This table covers 9 point defects in crystals that contain nickel. It gives their maximum atomic spin moment and substitution energy, calculated with PBE. The program was GPAW.

| crystal | crystal structure | defect | max. spin moment of an atom (μB) | substitution energy (eV) |
|---|---|---|---|---|
| AlNi | CsCl type | Mn-doped, cell of 32 atoms | 3.3 | 1.09 |
| CoNiO2 | R-3m | Cl-doped, cell of 28 atoms | 2.3 | 2.29 |
| CoNiF4 | Cmmm | Fe-doped, cell of 24 atoms | 3.7 | −0.58 |
| Ga2NiS4 | – | Sn-doped, sheet, cell of 28 atoms | 1.3 | 1.73 |
| K2NiF4 | I4/mmm | Mg-doped, cell of 28 atoms | 1.7 | −5.23 |
| Fe3Co2Ni | P4/mmm | Cu-doped, cell of 24 atoms | 2.8 | 0.39 |
| NiPd2RuGe2 | P-4m2 | Mn-doped, cell of 24 atoms | 3.2 | −0.37 |
| NiMoSi | half-Heusler | Fe-doped, cell of 24 atoms | 0.7 | −0.89 |
| FeNiB | Amm2 | Cu-doped, cell of 24 atoms | 2.1 | 0.67 |

The largest maximum atomic spin moment belongs to Fe-doped CoNiF4, at 3.7 μB. The smallest maximum atomic spin moment belongs to Fe-doped NiMoSi, at 0.7 μB. There is no clear link between the substitution energy and the maximum atomic spin moment in these data. Crystals that contain cobalt: 3 entries, mean maximum atomic spin moment 2.9 μB. All others: mean maximum atomic spin moment 2.0 μB. The defects are neutral. Their energies refer to atoms exchanged with the pure elements.